The following 9 crystals of space group Amm2 were calculated with PBEsol in the unnamed plane-wave code, and the table gives their formation energy and bulk modulus. Mean atomic masses follow from the formula of each crystal and are not results of the calculations.

```
crystal      mean atomic mass (u)  formation energy (eV/atom)  bulk modulus (GPa)
AlIn3Sb3As                 101.46                       -0.09                47.2
ZrHfTi2N2                   65.58                       -1.40               205.9
Pd5PtSi3                    90.16                       -0.77               209.3
WMoO6                       46.97                       -2.09               138.1
Al2In2Sb3As                 90.48                       -0.12                50.7
V3Rh5                       83.42                       -0.38               269.1
Al2Ga2SbAs3                 67.49                       -0.28                64.8
Al2In2BiP3                  73.19                       -0.18                62.2
NiCu2Sn                     76.12                       -0.09               150.1
```

A mean formation energy of -0.17 eV/atom is found for the 4 crystals that contain aluminium, and one of -0.95 eV/atom for the rest. In general, the mean atomic mass is higher where the formation energy is higher. The relation is a tendency, not a rule. A counterexample is Al2In2BiP3 against Pd5PtSi3: its formation energy is higher (-0.18 eV/atom against -0.77 eV/atom), but its mean atomic mass of 73.19 u is lower than the 90.16 u of Pd5PtSi3.